# Longitudinal speed of sound, Debye temperature and effective hole mass: results for crystals of space group P-43m

For 16 crystals of space group P-43m, we calculated longitudinal speed of sound, Debye temperature and effective hole mass with PBEsol in the unnamed code. The results are in the table.

```
crystal      longitudinal speed of sound (km/s)  elastic Debye temperature (K)  hole mass (mₑ)
Zr3TiCo4Sb4                                 5.7                         408.06             1.3
ZrTi3Co4Sb4                                 5.8                         418.05             1.3
ZrTi3Ni4Ge4                                 6.3                         479.26             0.8
Ti4Pt4Si3Ge                                 5.4                         360.81             0.7
Ti4NiPt3Ge4                                 5.2                         356.44             0.7
Ti4PdPt3Ge4                                 5.1                         331.12             0.7
Ti4Pt4SiGe3                                 5.1                         337.00             0.7
Zr3TiNi4Ge4                                 6.1                         452.48             0.7
CuAg3Br4                                    2.9                         110.20             0.4
Zr4PdPt3Ge4                                 5.0                         317.82             0.4
Hf4PdPt3Ge4                                 4.4                         283.68             0.4
MgBe7C4                                    12.3                        1282.51             0.3
Al4As3P                                     6.2                         409.82             0.3
Sc4PdPt3Sb4                                 4.7                         303.46             0.3
MnCd3Te4                                    3.2                         159.64             0.1
Si3Ge5                                      5.9                         422.99             0.1
```

The Debye temperature and the longitudinal speed of sound mostly go together: a higher Debye temperature usually means a higher longitudinal speed of sound. The trend fails for Si3Ge5 and Al4As3P. Si3Ge5 has the higher Debye temperature of the two, 422.99 K against 409.82 K. Still, its longitudinal speed of sound is lower, at 5.9 km/s against 6.2 km/s.

The longitudinal speed of sound goes down with each step down the group. The values are Ti4PdPt3Ge4 5.1 km/s, Zr4PdPt3Ge4 5.0 km/s, Hf4PdPt3Ge4 4.4 km/s. The longitudinal speed of sound is highest for MgBe7C4, with 12.3 km/s, and lowest for CuAg3Br4, with 2.9 km/s.